Below are electron affinity, ionisation energy and band gap of 14 films with (110) faces. They come from HSE06@PBE calculations run in GPAW. The crystal structures were relaxed beforehand with PBE.

```
crystal       crystal structure                    film  electron affinity (eV)  ionisation energy (eV)  band gap (eV)
Na2Te(110)         antifluorite                  15.5 Å                     2.5                     5.2           2.74
LiAgF2(110)               I-42d                   5.5 Å                     3.7                     7.7           4.00
NaCl(110)                     –  8 Å, Na at the surface                     1.8                     7.4           5.60
NbBO4(110)             I4_1/amd                   8.9 Å                     4.4                     9.1           4.69
CsTlICl(110)               P4mm                   7.0 Å                     1.5                     5.5           4.03
GeSiC2(110)               I-42d         9.5 Å, H-capped                     2.3                     5.4           3.09
CdSiAs2(110)              I-42d                   8.5 Å                     4.0                     5.5           1.45
HfSiO4(110)               F-43m                   8.7 Å                     4.7                     7.2           2.46
AlP(110)            zinc blende                  15.6 Å                     4.2                     6.2           1.97
Ca3BN3(110)              P4/mmm                   5.1 Å                     1.8                     3.7           1.89
SiO2(110)                   I-4                  12.5 Å                     4.0                     9.5           5.54
HfGeTe4(110)             Cmc2_1                  11.5 Å                     4.1                     5.1           0.96
MgSiN2(110)               I-42d                   4.9 Å                     2.7                     5.9           3.20
LiI(110)              rock salt                   6.4 Å                     2.1                     6.2           4.08
```

Crystals with a larger band gap mostly have a higher ionisation energy as well. The tendency does not hold for CsTlICl(110) and HfSiO4(110). CsTlICl(110) has a larger band gap (4.03 eV vs. 2.46 eV). Its ionisation energy is nonetheless lower (5.5 eV vs. 7.2 eV). NaCl(110) has the largest band gap in the table, at 5.60 eV. HfGeTe4(110) has the smallest, at 0.96 eV.